Calculated values of band gaps are reported here for 8 crystals that contain germanium. They were obtained with VASP 6.6.1 at the LAK level. All calculations used structures that had been relaxed beforehand with PBE. The mean atomic mass listed in the table is not a calculated quantity but follows directly from the chemical formula.

\begin{tabular}{lrr}
\hline
crystal & band gap (eV) & mean atomic mass (u) \\
\hline
Ca2CdGeO5 (Pmm2) & 2.070 & 38 \\
SiGe (zinc blende) & 1.181 & 50 \\
SiGe3 (P3m1) & 0.606 & 61 \\
CdGeAsN (P3m1) & 0.436 & 68 \\
CoPd3Si2Ge2 (Pm) & 0.000 & 72 \\
TiNiMo2Ge8 (Pm) & 0.000 & 73 \\
GeSe2 (rutile) & 0.000 & 77 \\
GePb2C (P6\_3mc) & 0.000 & 125 \\
\hline
\end{tabular}

In most cases, a crystal whose mean atomic mass is higher has a band gap that is smaller.